The data set covers 10 point defects in crystals that contain platinum. For each of them the table gives the change in volume per atom, density of states near the Fermi level and distance to the site's neighbours, calculated with r2SCAN+SOC in the unnamed code.

| crystal | crystal structure | defect | change in volume (%) | DOS within 0.4 eV of the Fermi level (states/eV per atom) | mean distance to neighbours (Å) |
|---|---|---|---|---|---|
| Pt2Si | P-62m | 16.7% Ni | -2.9 | 0.274 | 2.72 |
| AgPtBi2 | P-3m1 | Si-doped, cell of 36 atoms | -1.6 | 0.364 | 2.56 |
| In2Pt | antifluorite | Mg-doped, cell of 24 atoms | -0.5 | 0.396 | 2.78 |
| AlPt3 | Cu3Au type | Pd-doped, cell of 32 atoms | -0.1 | 0.576 | 2.75 |
| InPt7 | Fm-3m | Hg-doped, cell of 32 atoms | 0.0 | 0.943 | 2.83 |
| Al6Ni3PtRu2 | P4/mmm | 4.17% Ge | 0.3 | 0.367 | 2.74 |
| Cu3Pt | Cu3Au type | Au-doped, cell of 32 atoms | 0.5 | 0.387 | 2.63 |
| Mg2TaPt3 | P4/mmm | Cd-doped, cell of 24 atoms | 1.0 | 0.417 | 2.84 |
| PtBi2 | Pa-3 | 25% Ag | 3.4 | 0.406 | 2.93 |
| PtSi | Pnma | 25% Ag | 3.4 | 0.293 | 2.74 |

Crystals with a higher density of states near the Fermi level mostly have a larger distance to the site's neighbours as well. Au-doped Cu3Pt has a higher density of states near the Fermi level than PtSi with 25% Ag (0.387 states/eV per atom against 0.293 states/eV per atom), yet its distance to the site's neighbours is smaller (2.63 Å against 2.74 Å).

I see the same kind of exception for Si-doped AgPtBi2 and Pt2Si with 16.7% Ni. With 0.364 states/eV per atom, Si-doped AgPtBi2 has a higher density of states near the Fermi level than Pt2Si with 16.7% Ni with 0.274 states/eV per atom, but its distance to the site's neighbours of 2.56 Å is smaller than the 2.72 Å of Pt2Si with 16.7% Ni. In this table Hg-doped InPt7 reaches the highest density of states near the Fermi level, 0.943 states/eV per atom, while Pt2Si with 16.7% Ni has the lowest density of states near the Fermi level, 0.274 states/eV per atom.